Maximum atomic spin moment, distance to the site's neighbours, change in volume per atom and gap between filled and empty levels across point defects in crystals that contain sulfur

Below are 8 point defects in crystals that contain sulfur. For each one, the table gives maximum atomic spin moment, distance to the site's neighbours, change in volume per atom and gap between filled and empty levels. The values come from r2SCAN calculations in the unnamed code.

| crystal | crystal structure | defect | max. spin moment of an atom (μB) | mean distance to neighbours (Å) | change in volume (%) | gap between filled and empty levels (eV) |
|---|---|---|---|---|---|---|
| MnS | I-4m2 | Zn-doped, cell of 32 atoms | 4.14 | 2.34 | -0.4 | 2.17 |
| MgZnCd2S4 | P3m1 | Mn-doped, cell of 32 atoms | 4.25 | 2.46 | 0.6 | 1.91 |
| Ge2Se3S | C2 | 16.7% As | 0.34 | 2.44 | -2.4 | 0.63 |
| Li2S | antifluorite | Cd-doped, cell of 48 atoms | 0.19 | 2.72 | 2.9 | 0.51 |
| MgS | rock salt | As-doped, cell of 54 atoms | 0.32 | 2.66 | 0.8 | 0.00 |
| ZnS | wurtzite | Bi-doped, cell of 36 atoms | 0.27 | 2.76 | 3.1 | 0.00 |
| ZnGa2S4 | P-42m | Ag-doped, cell of 28 atoms | 0.14 | 2.47 | 1.8 | 0.00 |
| ZnAg2SiS4 | Pc | Cu-doped, cell of 32 atoms | 0.29 | 2.29 | -0.7 | 0.00 |

Gap between filled and empty levels and maximum atomic spin moment tend to go together. Where the gap between filled and empty levels is larger, the maximum atomic spin moment is usually larger too. Cd-doped Li2S and As-doped MgS are one exception. The gap between filled and empty levels of Cd-doped Li2S is larger (0.51 eV against 0.00 eV). But its maximum atomic spin moment is smaller (0.19 μB against 0.32 μB).